Band gaps of crystals that contain rubidium

The band gaps given here for 9 crystals that contain rubidium were calculated, with B3LYP as the method and Quantum ESPRESSO 7.5 as the code. The geometries used here come from an earlier relaxation with PBE. Unlike the other columns, the mean atomic mass is simply worked out from the formula.

| crystal | band gap (eV) | mean atomic mass (u) |
|---|---|---|
| RbScCdN2 (P-4m2) | 1.573 | 54.17 |
| Cs2Rb2BrCl3 (P4mm) | 6.136 | 77.88 |
| RbF (P6_3/mmc) | 6.904 | 52.23 |
| RbF (rock salt) | 7.680 | 52.23 |
| RbF (zinc blende) | 6.729 | 52.23 |
| RbCaScN2 (P-4m2) | 2.468 | 39.70 |
| RbScZnN2 (P-4m2) | 2.100 | 44.76 |
| RbMgScN2 (P-4m2) | 2.643 | 36.55 |
| RbF (CsCl type) | 8.219 | 52.23 |

The band gap ranges from 1.573 eV for RbScCdN2 to 8.219 eV for RbF (CsCl type). In this table, the band gap and the mean atomic mass show no clear relation. For the 4 entries that contain scandium, the band gap averages 2.196 eV. The remaining entries average 7.134 eV.